Summary of mean nearest-neighbour distance, bulk modulus, elastic constant C13 and elastic constant C11 for crystals of space group P6_3/mmc

For 6 crystals of space group P6_3/mmc, the mean nearest-neighbour distance, bulk modulus, elastic constant C13 and elastic constant C11 were calculated with PBE, using VASP. The results are given in the table below.

| crystal | mean nearest-neighbour distance (Å) | bulk modulus (GPa) | C13 (GPa) | C11 (GPa) |
|---|---|---|---|---|
| ScInO3 | 2.106 | 152 | 84.0 | 246 |
| GaCuO2 | 1.910 | 149 | 91.5 | 220 |
| GaAgO2 | 2.049 | 136 | 68.1 | 217 |
| NaNbSe2 | 2.716 | 62 | 32.1 | 127 |
| NaCuAs | 2.635 | 41 | 15.0 | 115 |
| NaMgAs | 2.824 | 27 | 18.2 | 91 |

The elastic constant C13 and the mean nearest-neighbour distance mostly move in opposite directions. A crystal with a higher elastic constant C13 usually has a smaller mean nearest-neighbour distance. Comparing ScInO3 with GaAgO2 shows an exception. The elastic constant C13 of ScInO3 is higher (84.0 GPa against 68.1 GPa), while its mean nearest-neighbour distance is larger (2.106 Å against 2.049 Å). The largest mean nearest-neighbour distance in the table belongs to NaMgAs (2.824 Å), and the smallest belongs to GaCuO2 (1.910 Å).